Using GPAW 26.7.0 with PBE, we calculated the band gap, lattice parameter a and density of states near the Fermi level of 10 crystals of space group I4/mmm that contain nitrogen. The results are tabulated here. Mean atomic masses follow directly from the chemical formulae and were not computed.

| crystal | mean atomic mass (u) | band gap (eV) | a (Å) | DOS within 0.2 eV of the Fermi level (states/eV per atom) |
|---|---|---|---|---|
| TiNb2N3 | 45.9 | 0.0 | 3.0860 | 0.470 |
| TaNb2N3 | 68.1 | 0.0 | 3.1211 | 0.459 |
| Ti3NbN4 | 36.6 | 0.0 | 4.2972 | 0.447 |
| Ti2NbN3 | 38.4 | 0.0 | 3.0518 | 0.443 |
| HfNb2N3 | 67.7 | 0.0 | 3.1484 | 0.417 |
| Zr2TiN3 | 45.4 | 0.0 | 3.1803 | 0.380 |
| HfTi2N3 | 52.7 | 0.0 | 3.0938 | 0.373 |
| Hf2TiN3 | 74.5 | 0.0 | 3.1597 | 0.344 |
| Zr2HfN3 | 67.2 | 0.0 | 3.2320 | 0.318 |
| HfCr2N3 | 54.1 | 0.0 | 3.0884 | 0.307 |

With 4.2972 Å, the lattice parameter a of Ti3NbN4 is the largest in the set. At the other end, Ti2NbN3 has 3.0518 Å. The tabulated values show no consistent link between density of states near the Fermi level and lattice parameter a. Nearly the same density of states near the Fermi level (0.447 states/eV per atom, 0.443 states/eV per atom) does not imply similar lattice parameter a, as Ti3NbN4 (4.2972 Å) and Ti2NbN3 (3.0518 Å) show.